**Calculated bulk modulus, Debye temperature and minimum optical phonon frequency for crystals of four elements**

The bulk modulus, Debye temperature and minimum optical phonon frequency of 21 crystals of four elements are tabulated below. I obtained them from calculations with MACE-MPA-0+D3(BJ), carried out in MACE.

```
crystal             bulk modulus (GPa)  elastic Debye temperature (K)  min. optical phonon at Γ (cm⁻¹)
SiSn2PbO8 (C2)                   101.0                         303.35                            52.29
LiLaSn2O6 (Fm-3m)                161.5                         525.85                          -251.64
La2MnCdO6 (R-3)                  141.1                         261.83                            82.24
Sc4ZnCdO8 (F-43m)                156.1                         515.12                           112.94
Mg2Cd4SeS5 (P3m1)                 55.6                         206.95                            19.04
Ba2TiSiO6 (Fm-3m)                194.8                         643.44                           123.83
Sr2ZrPbO6 (P4/mmm)               136.9                         454.59                          -183.27
NaLaAu4O8 (I-4)                   82.1                         269.39                            92.02
ZrPbBi2O6 (R3)                    75.4                         194.98                            70.74
GaCu2BS4 (I-4)                    99.2                         400.84                            82.41
Hf2Zn2GeO8 (C2/m)                 71.5                         262.62                            67.84
LuScTa2O8 (P2)                   153.9                         402.39                            93.31
AlGa2In2Sb5 (R3m)                 50.1                         210.86                            26.83
Sc4ZrHfO10 (Amm2)                162.2                         525.52                           102.63
BeCdSeS (P3m1)                    66.4                         282.00                            64.96
Cd4Te2SeS (Cm)                    43.8                         159.92                            27.81
Lu2GaBiO6 (P-6m2)                155.3                         322.00                          -177.14
Sr2SiGeN4 (I-4)                  136.8                         528.33                           129.48
SrMnSeO6 (P312)                  102.9                         464.06                           122.30
LaAlAg2O4 (C2/m)                 113.1                         326.95                            75.47
ScAlCu2O4 (C2/m)                 155.2                         519.31                            94.29
```

Ba2TiSiO6 has the highest Debye temperature in the table, at 643.44 K, and Cd4Te2SeS the lowest Debye temperature, at 159.92 K. Sorting the table by Debye temperature puts most crystals in a similar order by bulk modulus, so a higher Debye temperature usually means a higher bulk modulus. An example against the trend: GaCu2BS4 has a higher Debye temperature than La2MnCdO6, 400.84 K compared with 261.83 K, and still a lower bulk modulus, 99.2 GPa compared with 141.1 GPa.

In the phonon table below, I list imaginary frequencies as negative numbers. Any negative entry means the structure is not stable in this form. These calculations do not show whether all of these crystals can be made. Some of them exist only on paper.